Table of density and mean nearest-neighbour distance, calculated with PBEsol in VASP, covering 11 crystals of three elements.

<table>
<tr><th>crystal</th><th>structure</th><th>density (g/cm³)</th><th>mean nearest-neighbour distance (Å)</th></tr>
<tr><td>Cu3Ag3Sn2</td><td>R3m</td><td>9.591</td><td>2.699</td></tr>
<tr><td>SmCuO3</td><td>cubic perovskite</td><td>8.119</td><td>2.041</td></tr>
<tr><td>Hf3PbSe8</td><td>Cmmm</td><td>7.107</td><td>2.618</td></tr>
<tr><td>V6GaSi</td><td>Pm-3</td><td>6.505</td><td>2.356</td></tr>
<tr><td>CaCd2N2</td><td>I4/mmm</td><td>6.066</td><td>2.273</td></tr>
<tr><td>K3Ag3Bi2</td><td>P-6m2</td><td>5.856</td><td>3.044</td></tr>
<tr><td>HfSnS4</td><td>Cmmm</td><td>5.234</td><td>2.498</td></tr>
<tr><td>YSc6N7</td><td>C2/m</td><td>4.653</td><td>2.220</td></tr>
<tr><td>KIO4</td><td>I4_1/a</td><td>3.720</td><td>1.952</td></tr>
<tr><td>BaLaMg4</td><td>F-43m</td><td>3.476</td><td>3.319</td></tr>
<tr><td>Li2CdCl4</td><td>spinel</td><td>3.018</td><td>2.490</td></tr>
</table>

Between the mean nearest-neighbour distance and the density there is no clear connection in this set. Cu3Ag3Sn2 has the highest density, at 9.591 g/cm³. Li2CdCl4 has the lowest, at 3.018 g/cm³.